**Maximum zone-centre phonon frequency without LO shift and density of crystals of space group P4mm**

For 8 crystals of space group P4mm, we calculated the maximum zone-centre phonon frequency without LO shift and density with MACE-MPA-0 as implemented in MACE.

```
crystal      max. phonon at Γ, no LO shift (cm⁻¹)  density (g/cm³)
KTaAl2O6                                   807.73            5.169
KScTaAlO6                                  770.16            5.422
NaZr2BiO6                                  722.28            5.622
YTaCu2Si4                                  325.48            6.673
TiNbCr2N2                                  537.28            6.915
ZrRu2MoN2                                  525.69            8.869
TiTaNbCo9                                  272.02            9.810
Hf2Pt3Rh3B2                                626.70           14.125
```

A higher maximum zone-centre phonon frequency without LO shift generally goes with a lower density, although not in every case. A departure from this pattern appears for Hf2Pt3Rh3B2 and YTaCu2Si4. The maximum zone-centre phonon frequency without LO shift is higher for Hf2Pt3Rh3B2 (626.70 cm⁻¹) than for YTaCu2Si4 (325.48 cm⁻¹), yet the density is higher for Hf2Pt3Rh3B2 (14.125 g/cm³) than for YTaCu2Si4 (6.673 g/cm³).

Of all crystals listed, Hf2Pt3Rh3B2 has the highest density (14.125 g/cm³), while KTaAl2O6 has the lowest density (5.169 g/cm³). Averaged over the 3 crystals that contain oxygen, the density is 5.404 g/cm³, against 9.278 g/cm³ for the rest.